Crystals of space group Imm2 compared by mean nearest-neighbour distance and density

Calculations with rev-vdW-DF2, run in VASP, supplied the mean nearest-neighbour distance and density of the 11 crystals of space group Imm2 collected in the table below. One column stands apart: the mean atomic mass is read off the formula, not obtained from the calculations.

<table>
<tr><th>crystal</th><th>mean nearest-neighbour distance (Å)</th><th>density (g/cm³)</th><th>mean atomic mass (u)</th></tr>
<tr><td>AlB3P4</td><td>1.931</td><td>2.31</td><td>22.9</td></tr>
<tr><td>GaB7N8</td><td>1.483</td><td>2.74</td><td>16.1</td></tr>
<tr><td>B2SbN</td><td>1.637</td><td>4.40</td><td>39.3</td></tr>
<tr><td>Ge4SeS3</td><td>2.423</td><td>4.63</td><td>58.2</td></tr>
<tr><td>Si4Ge2PbC3</td><td>2.049</td><td>5.11</td><td>50.1</td></tr>
<tr><td>Sn4SeS3</td><td>2.638</td><td>5.44</td><td>81.2</td></tr>
<tr><td>VW2MoS8</td><td>2.388</td><td>6.05</td><td>64.3</td></tr>
<tr><td>TaVW2S8</td><td>2.404</td><td>6.53</td><td>71.3</td></tr>
<tr><td>WMo3Te6S2</td><td>2.623</td><td>7.63</td><td>108.5</td></tr>
<tr><td>Pb4SeS3</td><td>2.746</td><td>7.81</td><td>125.5</td></tr>
<tr><td>Re3WTe8</td><td>2.696</td><td>9.54</td><td>146.9</td></tr>
</table>

As a rule, crystals with a higher density here also have a higher mean atomic mass, though the pattern is not without exceptions. GaB7N8 and AlB3P4 go against the tendency: GaB7N8 has the higher density of the two (2.74 g/cm³ against 2.31 g/cm³), while its mean atomic mass is lower (16.1 u against 22.9 u). Density is mean atomic mass divided by volume per atom, so heavier atoms do not guarantee a denser crystal if they are spread out enough. That is what happens with AlB3P4: its volume per atom is 16.448 Å³, while that of GaB7N8 is 9.768 Å³.